Crystals that contain sulfur and their computed density, minimum direct gap and mean nearest-neighbour distance

The table lists density, minimum direct gap and mean nearest-neighbour distance for 9 crystals that contain sulfur. All values were calculated with PBEsol in the unnamed plane-wave code.

<table>
<tr><th>crystal</th><th>density (g/cm³)</th><th>minimum direct gap (eV)</th><th>mean nearest-neighbour distance (Å)</th></tr>
<tr><td>MgS (R3m)</td><td>2.074</td><td>3.3</td><td>2.446</td></tr>
<tr><td>Li2ZnSiS4 (Pmn2_1)</td><td>2.576</td><td>2.8</td><td>2.212</td></tr>
<tr><td>NaLiCu2S2 (Immm)</td><td>2.776</td><td>1.6</td><td>2.269</td></tr>
<tr><td>GaInCu2S4 (I-4)</td><td>4.686</td><td>0.4</td><td>2.302</td></tr>
<tr><td>In2S3 (P-3m1)</td><td>4.713</td><td>1.1</td><td>2.570</td></tr>
<tr><td>CdPbSeS (R3m)</td><td>6.449</td><td>1.2</td><td>2.646</td></tr>
<tr><td>Cs2Pt3Se2S2 (Fmm2)</td><td>7.206</td><td>1.5</td><td>2.676</td></tr>
<tr><td>Bi4SeS5 (P2_1/m)</td><td>7.211</td><td>1.1</td><td>2.688</td></tr>
<tr><td>HgPb2SeS2 (P-3m1)</td><td>8.536</td><td>0.6</td><td>2.872</td></tr>
</table>

The minimum direct gap ranges from 0.4 eV for GaInCu2S4 to 3.3 eV for MgS. Where the density is higher, the minimum direct gap is usually smaller. One exception involves Cs2Pt3Se2S2 and GaInCu2S4. Of the two, Cs2Pt3Se2S2 has the higher density, 7.206 g/cm³ to 4.686 g/cm³. Its minimum direct gap, at 1.5 eV, is larger than the 0.4 eV of GaInCu2S4.